Overview of volume per atom, minimum optical phonon frequency, density and band gap in crystals that contain sulfur

For 16 crystals that contain sulfur, the volume per atom, minimum optical phonon frequency, density and band gap were calculated with PBE in SIESTA. The results are given below.

```
crystal	volume per atom (Å³)	min. optical phonon at Γ (cm⁻¹)	density (g/cm³)	band gap (eV)
Li6CS (P-6m2)	12.651	89	1.406	0.000
Al2CS (R3m)	15.887	150	2.562	0.883
HfWS8 (P422)	19.377	116	5.303	0.000
Li2TaNbS6 (R3)	19.579	72	4.072	0.840
ZnHgS2 (P4/mmm)	19.661	-54	6.970	0.000
MgHgS2 (P4/mmm)	20.389	73	5.885	0.000
La4SeSO4 (P2/m)	20.626	88	5.882	2.702
Na4Mg2CS2 (P4/mmm)	20.823	106	1.920	0.000
CdCuS2 (R3m)	21.872	48	4.557	0.000
ZnCdHgS3 (P3m1)	24.574	28	5.345	0.599
Zn2Hg2SeS3 (P3m1)	24.590	19	5.969	0.000
Mg2ZnSe2S (I-4m2)	25.051	74	3.358	2.123
InCdS2Br (C2/m)	25.110	36	4.910	1.401
Mg2SeS (P-4m2)	25.486	104	2.600	2.767
Cd4HgS5 (I-4m2)	26.402	27	5.098	0.801
CdHg2Te2S (Imm2)	33.159	20	6.684	0.000
```

Ranked by density, the crystals largely fall in the reverse order in minimum optical phonon frequency, but the match is not exact. Compare HfWS8 and Mg2ZnSe2S: the density is 5.303 g/cm³ for HfWS8 and 3.358 g/cm³ for Mg2ZnSe2S, so HfWS8 has the higher density. Its minimum optical phonon frequency is nevertheless higher, at 116 cm⁻¹ against 74 cm⁻¹. With PBE, densities usually come out slightly too low, because the calculated volumes are slightly larger than measured. Negative entries in the phonon table denote imaginary frequencies. Their presence shows that the structure is not stable in this form.